**Minimum direct gap and mean nearest-neighbour distance for a set of crystals of three elements**

The entries in the table are the minimum direct gap and mean nearest-neighbour distance of 14 crystals of three elements, computed with r2SCAN+D3(BJ)-ATM in the unnamed plane-wave code.

```
crystal           minimum direct gap (eV)  mean nearest-neighbour distance (Å)
InClO (Fddd)                          0.3                                 2.29
CuBiCl4 (C2/m)                        0.9                                 2.62
Ga2TeSe (R3m)                         0.9                                 2.50
CdSn2O3 (C2/m)                        2.0                                 2.15
ZnSnO3 (R3c)                          2.0                                 2.00
Zn3CdS4 (P-43m)                       2.3                                 2.36
BSbO4 (I4_1/amd)                      2.5                                 1.57
H6SeC8 (P2_1)                         2.6                                 1.21
Ta2Mo2O11 (R-3m)                      3.1                                 1.80
Lu2Ti2O7 (Fd-3m)                      3.1                                 2.00
Sn2Bi2O7 (Fd-3m)                      3.5                                 2.13
LiTaO3 (R3c)                          4.4                                 1.93
Si3SnO8 (Cmmm)                        4.4                                 1.80
TiSiO4 (F-43m)                        4.8                                 1.65
```

The mean nearest-neighbour distance and the minimum direct gap run roughly against each other: a larger mean nearest-neighbour distance usually comes with a smaller minimum direct gap. An exception is found in LiTaO3 and H6SeC8, where the crystal with the larger mean nearest-neighbour distance, LiTaO3 (1.93 Å against 1.21 Å), has the larger minimum direct gap, 4.4 eV against 2.6 eV. The 10 crystals that contain oxygen have a mean minimum direct gap of 3.0 eV, compared with 1.7 eV for the rest.